## Maximum atomic spin moment and gap between filled and empty levels for a set of platinum-doped crystals that contain oxygen

For 9 platinum-doped crystals that contain oxygen, the maximum atomic spin moment and gap between filled and empty levels were calculated with r2SCAN, using the unnamed plane-wave code, and are collected in the table that follows.

```
crystal    crystal structure                      defect  max. spin moment of an atom (μB)  gap between filled and empty levels (eV)
SrNi4O8                 R-3m  Pt-doped, cell of 26 atoms                             1.681                                      0.00
BiFeO3                   R3c  Pt-doped, cell of 40 atoms                             3.881                                      0.00
AlCuO2              P6_3/mmc  Pt-doped, cell of 32 atoms                             0.210                                      0.00
GaInCu2O4              P-3m1  Pt-doped, cell of 32 atoms                             0.202                                      0.08
SiO2                P4_12_12  Pt-doped, cell of 24 atoms                             0.810                                      0.45
AuPO4                   C2/c  Pt-doped, cell of 36 atoms                             0.505                                      0.55
ZnO                 wurtzite  Pt-doped, cell of 36 atoms                             1.050                                      0.63
Nb2O5                   C2/c  Pt-doped, cell of 28 atoms                             0.567                                      0.66
MgO                rock salt  Pt-doped, cell of 54 atoms                             1.282                                      1.74
```

No consistent connection between the maximum atomic spin moment and the gap between filled and empty levels can be discerned in these data.